Here we have 11 crystals that contain zirconium, and for each one the density and mean nearest-neighbour distance were calculated with PET-OMat-S, using UPET.

```
crystal,structure,density (g/cm³),mean nearest-neighbour distance (Å)
ZrHf2TiC2N2,P3m1,9.688,2.25
Zr3Ta2Al,R32,9.065,3.03
Zr2TiWN4,P4/mmm,8.828,2.22
ZrGe2,Cmcm,7.065,2.72
Zr2HfGeO8,P-4m2,6.885,2.01
SrZrTiPbO6,F-43m,6.545,2.17
ZrNb3Si4,Pm,6.231,2.54
ZrVC2,P4/mmm,6.205,2.21
ZrNbV2Si4,Pmm2,5.406,2.54
ZrSnO4,I-4m2,5.227,2.08
Zr3HfS8,R-3m,5.053,2.57
```

ZrHf2TiC2N2 comes out with the highest density in the table, 9.688 g/cm³, while Zr3HfS8 has the lowest, 5.053 g/cm³. If you try to line up the mean nearest-neighbour distances against the densities, no clear pattern comes out for these crystals. If you split the table, the 3 crystals that contain titanium come to a mean density of 8.354 g/cm³, and the rest to 6.392 g/cm³.